For 11 crystals of space group Immm, we calculated the lattice parameter c, electron mean free path at 300 K and mean nearest-neighbour distance with PBEsol, using the unnamed code. The results are collected in the table below.

```json
[
  {"crystal": "Au2Pt", "c (Å)": 8.55, "electron mean free path at 300 K (nm)": 37.7, "mean nearest-neighbour distance (Å)": 2.83},
  {"crystal": "VMo3", "c (Å)": 8.72, "electron mean free path at 300 K (nm)": 17.4, "mean nearest-neighbour distance (Å)": 2.67},
  {"crystal": "WMo3", "c (Å)": 8.87, "electron mean free path at 300 K (nm)": 13.7, "mean nearest-neighbour distance (Å)": 2.72},
  {"crystal": "TiMo3", "c (Å)": 8.86, "electron mean free path at 300 K (nm)": 11.4, "mean nearest-neighbour distance (Å)": 2.68},
  {"crystal": "Hf3CN2", "c (Å)": 9.64, "electron mean free path at 300 K (nm)": 8.6, "mean nearest-neighbour distance (Å)": 2.26},
  {"crystal": "Sc2AlSi2", "c (Å)": 7.98, "electron mean free path at 300 K (nm)": 8.1, "mean nearest-neighbour distance (Å)": 2.56},
  {"crystal": "Rh2Ru", "c (Å)": 8.01, "electron mean free path at 300 K (nm)": 8.1, "mean nearest-neighbour distance (Å)": 2.64},
  {"crystal": "Zr3CN2", "c (Å)": 9.76, "electron mean free path at 300 K (nm)": 7.8, "mean nearest-neighbour distance (Å)": 2.29},
  {"crystal": "Rh2Ir", "c (Å)": 8.04, "electron mean free path at 300 K (nm)": 7.7, "mean nearest-neighbour distance (Å)": 2.66},
  {"crystal": "CoW2B2", "c (Å)": 7.05, "electron mean free path at 300 K (nm)": 6.5, "mean nearest-neighbour distance (Å)": 2.09},
  {"crystal": "Ti3CN2", "c (Å)": 9.00, "electron mean free path at 300 K (nm)": 6.1, "mean nearest-neighbour distance (Å)": 2.11}
]
```

The electron mean free path at 300 K ranges from 6.1 nm for Ti3CN2 to 37.7 nm for Au2Pt. In general, the mean nearest-neighbour distance is larger where the electron mean free path at 300 K is longer, with some exceptions.

Compared with Rh2Ir, Hf3CN2 has a longer electron mean free path at 300 K (8.6 nm versus 7.7 nm) but a mean nearest-neighbour distance that is smaller (2.26 Å versus 2.66 Å), contrary to the general tendency. For Ti3CN2 6.1 nm, Zr3CN2 7.8 nm, Hf3CN2 8.6 nm, which varies one element down a group of the periodic table, each step raises the electron mean free path at 300 K.